For this report I calculated the density, volume per atom and band gap of 7 crystals of four elements with r2SCAN+rVV10, using the unnamed plane-wave code, and the results are collected in the table. The mean atomic mass in the table is not a result of my calculations. It follows directly from the formula of each crystal.

\begin{tabular}{lrrrr}
\hline
crystal & mean atomic mass (u) & density (g/cm³) & volume per atom (Å³) & band gap (eV) \\
\hline
BaSrNi2S6 (P-3m1) & 53.47 & 4.31 & 20.59 & 0.0 \\
WMo3Te7Se (P3m1) & 120.32 & 7.99 & 25.00 & 0.6 \\
TiNbSe2S2 (P-3m1) & 60.47 & 4.89 & 20.55 & 0.0 \\
LiAuB2C2 (P-3m1) & 41.59 & 6.66 & 10.37 & 0.0 \\
Re2Mo2Te7Se (Pm) & 128.04 & 8.43 & 25.21 & 0.0 \\
ZrCoSi2Ge2 (C2) & 58.60 & 6.42 & 15.16 & 0.0 \\
CsLiCoF4 (P4/mmm) & 39.25 & 4.17 & 15.65 & 0.0 \\
\hline
\end{tabular}

- Of all the crystals in the table, Re2Mo2Te7Se has the largest volume per atom (25.21 Å³) and LiAuB2C2 the smallest (10.37 Å³).
- In general I found that a larger volume per atom goes together with a higher mean atomic mass, but not in every case.
- An example that breaks the pattern is BaSrNi2S6 compared with TiNbSe2S2. Its volume per atom (20.59 Å³) is larger than that of TiNbSe2S2 (20.55 Å³), and still its mean atomic mass (53.47 u) is lower than the 60.47 u of TiNbSe2S2.
- If I only take the 3 crystals that contain selenium, the mean volume per atom is 23.59 Å³. The other crystals give a mean of 15.44 Å³.